Results for crystals of three elements: mean nearest-neighbour distance and elastic constant C11

Calculations with PBE in VASP gave the mean nearest-neighbour distance and elastic constant C11 of the 10 crystals of three elements listed here.

| crystal | structure | mean nearest-neighbour distance (Å) | C11 (GPa) |
|---|---|---|---|
| K2ReI6 | Fm-3m | 3.04 | 13 |
| KNaO | half-Heusler | 2.65 | 74 |
| MgCd3S4 | P3m1 | 2.53 | 79 |
| BaCd3S4 | Pm-3m | 2.91 | 87 |
| CaZnO2 | P-6m2 | 2.19 | 130 |
| NiCuSn | I4/mmm | 2.56 | 148 |
| AlBAs2 | P3m1 | 2.20 | 158 |
| MgCu2N2 | P-3m1 | 2.03 | 209 |
| TaSiC2 | P3m1 | 1.97 | 364 |
| TaNbN2 | P-6m2 | 2.23 | 604 |

The calculated mean nearest-neighbour distance was largest for K2ReI6 (3.04 Å) and smallest for TaSiC2 (1.97 Å). As a tendency, the elastic constant C11 was lower for crystals with a larger mean nearest-neighbour distance. TaNbN2 was an exception when compared with CaZnO2. Its mean nearest-neighbour distance was larger, 2.23 Å against 2.19 Å, and yet its elastic constant C11 was higher, 604 GPa against 130 GPa. A similar mean nearest-neighbour distance did not mean a similar elastic constant C11: CaZnO2 and TaNbN2 had 2.19 Å and 2.23 Å, yet 130 GPa and 604 GPa.